This entry collects Debye temperature and Young's modulus for 9 crystals that contain germanium. The values come from PBEsol calculations carried out in the unnamed code.

```
crystal,elastic Debye temperature (K),Young's modulus (GPa)
MgGeN2 (P3m1),587.35,182
Mo2SiGe3 (Amm2),582.53,369
ZrGeO4 (P4/nbm),543.05,207
Nb2MnGe (Ama2),448.20,250
Mg2Ge (antifluorite),442.09,103
Ru4SiGe3 (R3),426.29,241
TiPtSiGe (Pmn2_1),360.45,175
ZrGeO4 (C2/m),350.14,81
Ca6Ge2SO (C2/m),323.49,62
```

The Debye temperature is highest for MgGeN2, at 587.35 K, and lowest for Ca6Ge2SO, at 323.49 K. The Debye temperature and the Young's modulus tend to go up and down together across the table. Nb2MnGe and MgGeN2 run against this trend. The Young's modulus of Nb2MnGe is higher (250 GPa versus 182 GPa), while its Debye temperature is lower (448.20 K versus 587.35 K).